# Calculated maximum atomic spin moment and maximum gap near the Fermi level for point defects in crystals that contain aluminium

The table lists the maximum atomic spin moment and maximum gap near the Fermi level of 11 point defects in crystals that contain aluminium, as calculated with LDA in VASP. All structures had been relaxed with PBEsol before the values were calculated.

```json
[
  {"crystal": "Al4AsP3", "crystal structure": "Cm", "defect": "As vacancy, cell of 31 atoms", "max. spin moment of an atom (μB)": 0.041, "max. gap near the Fermi level (eV)": 1.0},
  {"crystal": "Al2CS", "crystal structure": "Cm", "defect": "Al vacancy (3-fold site), −1.6% biaxial strain in the (11-20) plane, cell of 31 atoms", "max. spin moment of an atom (μB)": 0.143, "max. gap near the Fermi level (eV)": 0.9},
  {"crystal": "AlGaInP3", "crystal structure": "C2", "defect": "In vacancy (site 2 of 2), cell of 35 atoms", "max. spin moment of an atom (μB)": 0.148, "max. gap near the Fermi level (eV)": 1.3},
  {"crystal": "ScAl2N3", "crystal structure": "P6_3mc", "defect": "Hg-doped, cell of 36 atoms", "max. spin moment of an atom (μB)": 0.153, "max. gap near the Fermi level (eV)": 2.6},
  {"crystal": "Ti2AlCuO6", "crystal structure": "R3", "defect": "Li interstitial, cell of 41 atoms", "max. spin moment of an atom (μB)": 0.187, "max. gap near the Fermi level (eV)": 0.9},
  {"crystal": "AlBN2", "crystal structure": "P3m1", "defect": "N vacancy (next to 1 B), cell of 35 atoms", "max. spin moment of an atom (μB)": 0.231, "max. gap near the Fermi level (eV)": 2.8},
  {"crystal": "AlInO3", "crystal structure": "P6_3/mmc", "defect": "In vacancy, cell of 29 atoms", "max. spin moment of an atom (μB)": 0.283, "max. gap near the Fermi level (eV)": 2.4},
  {"crystal": "ScAl3O6", "crystal structure": "R3", "defect": "Sc vacancy, cell of 39 atoms", "max. spin moment of an atom (μB)": 0.372, "max. gap near the Fermi level (eV)": 4.7},
  {"crystal": "AlF3", "crystal structure": "R-3c", "defect": "Al vacancy, cell of 31 atoms", "max. spin moment of an atom (μB)": 0.391, "max. gap near the Fermi level (eV)": 7.1},
  {"crystal": "Al3InO6", "crystal structure": "R3", "defect": "8.33% N", "max. spin moment of an atom (μB)": 0.484, "max. gap near the Fermi level (eV)": 2.4},
  {"crystal": "LaAlO3", "crystal structure": "R-3c", "defect": "Ta-doped, cell of 40 atoms", "max. spin moment of an atom (μB)": 1.198, "max. gap near the Fermi level (eV)": 3.5}
]
```

A tendency is seen for the maximum atomic spin moment to be larger in crystals whose maximum gap near the Fermi level is larger. The N vacancy in AlBN2 does not follow this tendency. Compared with Al3InO6 with 8.33% N, it has the larger maximum gap near the Fermi level (2.8 eV against 2.4 eV), but the smaller maximum atomic spin moment (0.231 μB against 0.484 μB).

For the 5 crystals that contain oxygen, the maximum atomic spin moment averages 0.505 μB. The remaining crystals average 0.184 μB. Among the crystals listed, the maximum atomic spin moment is largest for Ta-doped LaAlO3 at 1.198 μB and smallest for the As vacancy in Al4AsP3 at 0.041 μB.